A table of effective electron mass and band gap for crystals of three elements

For 6 crystals of three elements, the effective electron mass and band gap were calculated with r2SCAN using VASP 6.6.1, and the results are given below. The crystal structures had been relaxed with r2SCAN+D3(BJ) before these calculations. The mean atomic mass is taken from the formula, so it is not an output of the calculations.

```
crystal  structure  electron mass (mₑ)  band gap (eV)  mean atomic mass (u)
CuTe2I      P2_1/c               0.760          0.903                 111.4
AgC2N3        Cmcm               0.419          3.157                  29.0
Bi2Te2S       R-3m               0.108          0.577                 141.0
In2TeSe     P6_3mc               0.102          0.581                 109.1
Hf3SeS5         R3               0.595          1.267                  86.1
ZnSn5O6         Pm               0.433          0.746                  62.9
```

The band gap and the mean atomic mass tend to move in opposite directions: a larger band gap usually goes with a lower mean atomic mass. CuTe2I and In2TeSe break the pattern. The band gap is 0.903 eV for CuTe2I and 0.581 eV for In2TeSe, yet the mean atomic mass of CuTe2I, 111.4 u, is higher than the 109.1 u of In2TeSe.